For each of 10 crystals of four elements, the table shows the formation energy and mean nearest-neighbour distance. These are calculated values (optB88-vdW, CP2K). Some of these crystals exist only on paper. Whether the others can all be made is not something these calculations show.

\begin{tabular}{lrr}
\hline
crystal & formation energy (eV/atom) & mean nearest-neighbour distance (Å) \\
\hline
GaPt6SiGe (P-6) & -0.3882 & 2.5093 \\
Al5AgWMo (P4/mmm) & -0.0517 & 2.7411 \\
ZrHfBr3Cl5 (P1) & -2.0026 & 2.4417 \\
TaW2MoS8 (Pmm2) & -1.1109 & 2.4386 \\
ZrTiMo2Si4 (Pmm2) & -0.2304 & 2.5833 \\
Hf2TiSe3S3 (P3m1) & -1.5626 & 2.5524 \\
Cs2LiYCl6 (Fm-3m) & -2.4755 & 2.8184 \\
TiVCN (R3m) & -1.2316 & 2.0942 \\
TiTaNbC3 (P-3m1) & -0.8383 & 2.2039 \\
Ca6BiSbN2 (Fm-3m) & -1.2370 & 2.6456 \\
\hline
\end{tabular}

Cs2LiYCl6 has the largest mean nearest-neighbour distance in the table, at 2.8184 Å. TiVCN has the smallest mean nearest-neighbour distance, at 2.0942 Å. The mean nearest-neighbour distance does not follow the formation energy in any clear way. TiVCN and Ca6BiSbN2 have nearly the same formation energy (-1.2316 eV/atom and -1.2370 eV/atom) but clearly different mean nearest-neighbour distance (2.0942 Å and 2.6456 Å).